With PBE in Quantum ESPRESSO, the bulk modulus, elastic constant C13 and elastic constant C33 were calculated for 12 crystals that contain tantalum. The results are listed in the table.

| crystal | structure | bulk modulus (GPa) | C13 (GPa) | C33 (GPa) |
|---|---|---|---|---|
| TaRuC2 | P4/mmm | 312.5 | 145.6 | 606 |
| TiTaCN | P4/mmm | 300.7 | 126.9 | 658 |
| TaNbAl2Fe4 | R-3m | 209.6 | 124.5 | 382 |
| Na2TaNbO6 | P4/mmm | 189.2 | 71.3 | 424 |
| TaSi2 | P6_422 | 184.2 | 86.3 | 460 |
| ScTaO4 | I-4m2 | 167.6 | 116.9 | 185 |
| LuTaO4 | I-4m2 | 166.5 | 118.3 | 194 |
| NaLiTa2O4 | P-3m1 | 158.2 | 46.5 | 250 |
| Li2TaSbO6 | R3 | 135.8 | 90.1 | 275 |
| TiTaAl5Co | P4/mmm | 130.3 | 75.4 | 226 |
| YTaO4 | I4_1/amd | 126.6 | 80.7 | 239 |
| LiTaO3 | R3c | 123.2 | 77.6 | 261 |

The bulk modulus and the elastic constant C33 tend to rise together. A higher bulk modulus is mostly found with a higher elastic constant C33. ScTaO4 is an exception. Its bulk modulus is higher than that of LiTaO3 (167.6 GPa against 123.2 GPa). Yet its elastic constant C33, 185 GPa, is lower than that of LiTaO3, 261 GPa.